### Crystals that contain oxygen: band gap and volume per atom

The following 8 crystals that contain oxygen were calculated with PBEsol in VASP 6.6.1, and the table gives their band gap and volume per atom.

```
crystal            band gap (eV)  volume per atom (Å³)
TaAlO4 (Pnc2)                3.6                 10.12
Sr2SnO4 (Cmce)               3.0                 14.83
Ba2ZrPdO6 (Fm-3m)            1.2                 13.45
BaSrWMoO6 (P4mm)             0.0                 12.77
Zr2TaGeO8 (P-4m2)            0.0                 10.85
ZnHgSeO (P3m1)               0.0                 18.83
HfTa2O6 (I4/mmm)             0.0                 10.28
Co2PtPbO4 (P2/m)             0.0                 11.28
```

The largest volume per atom in the table belongs to ZnHgSeO (18.83 Å³), the smallest to TaAlO4 (10.12 Å³). Sorting the crystals by band gap gives no systematic ordering of the volume per atom.